## Band gaps of crystals that contain bismuth

The numbers below are calculated, not measured. They give band gaps for 8 crystals that contain bismuth, from revPBE+D3(BJ) runs in GPAW. The structures were relaxed with PBE+D3(BJ) before these calculations. The mean atomic mass only depends on the formula. It isn't one of the calculated values.

```
crystal             mean atomic mass (u)  band gap (eV)
BiSb2Se3 (P3m1)                      115          0.000
Bi3Sb3Te6SeS2 (Cm)                   127          0.151
BiSb2S3 (P3m1)                        91          0.000
Bi2Te3 (R-3m)                        160          0.343
BiSbTe2S (R3m)                       124          0.164
BiSb3Te3S3 (Cm)                      105          0.401
BiSbTeSe2 (R3m)                      123          0.168
Bi2Sb2Te2SeS3 (Cm)                   109          0.366
```

Sorting by band gap doesn't put the mean atomic masses in any clear order.